## Computed defect formation energy and outward shift of the neighbours for point defects in crystals that contain niobium

Below are calculated values for 9 point defects in crystals that contain niobium. The table gives the defect formation energy and outward shift of the neighbours, computed with PBE in the unnamed plane-wave code.

\begin{tabular}{lrrrr}
\hline
crystal & crystal structure & defect & defect formation energy (eV) & mean outward shift of neighbours (Å) \\
\hline
Zr3NbO8 & Pmm2 & Zr vacancy (site 1 of 2), cell of 23 atoms & 7.66 & 0.27 \\
Ti2NbAlC2 & P3m1 & Nb vacancy (3-fold site), cell of 47 atoms & 4.81 & 0.02 \\
YNbBe2Si2 & P-3m1 & Y vacancy, cell of 23 atoms & 4.79 & 0.00 \\
Nb2Se3 & P2\_1/m & Se vacancy (5-fold site), cell of 29 atoms & 3.10 & 0.10 \\
Nb3WSi8 & Immm & Si vacancy (site 3 of 3), cell of 35 atoms & 3.06 & 0.02 \\
NbReMoS6 & – & S vacancy (next to 1 Mo and 2 Re), sheet, cell of 26 atoms & 2.58 & -0.01 \\
LiNbO3 & R3c & Nb-on-Li antisite, cell of 40 atoms & 2.47 & 0.00 \\
Ta3NbN4 & Cmm2 & Nb-on-Ta antisite (site 1 of 2), cell of 32 atoms & -0.02 & 0.01 \\
Nb2W & P-3m1 & W-on-Nb antisite, +1\% biaxial strain in the (0001) plane, cell of 27 atoms & -0.11 & -0.02 \\
\hline
\end{tabular}

The defect formation energy is highest for the Zr vacancy in Zr3NbO8 (7.66 eV) and lowest for the W-on-Nb antisite in Nb2W (−0.11 eV). In general, a higher defect formation energy goes with a larger outward shift of the neighbours. An exception to the trend: the Y vacancy in YNbBe2Si2 has a higher defect formation energy than the Si vacancy in Nb3WSi8 (4.79 eV against 3.06 eV), but a smaller outward shift of the neighbours (0.00 Å against 0.02 Å). The defects carry no charge. Their energies refer to the pure elements as the source and sink of atoms.